Listed below are 6 crystals of space group Cmc2_1 that contain tellurium. Their volume per atom, density and band gap were calculated in VASP 6.6.1 with PBE.

```
crystal   volume per atom (Å³)  density (g/cm³)  band gap (eV)
Be3Te2S                   19.7             4.42           2.55
Be3TeSe2                  19.1             4.53           2.86
Be2CdTe3                  26.5             5.36           1.94
Ge2Sb2Te                  31.6             5.43           0.00
In2Te2O                   33.6             4.95           1.19
BeCd2Te3                  30.9             5.51           1.32
```

Mostly, a crystal with a larger volume per atom has a smaller band gap. An exception is In2Te2O: its volume per atom is larger than that of Ge2Sb2Te (33.6 Å³ against 31.6 Å³), yet its band gap is larger (1.19 eV against 0.00 eV). Be3TeSe2 has the largest band gap (2.86 eV), and Ge2Sb2Te has the smallest band gap (0.00 eV).

PBE band gaps typically fall short of measured ones.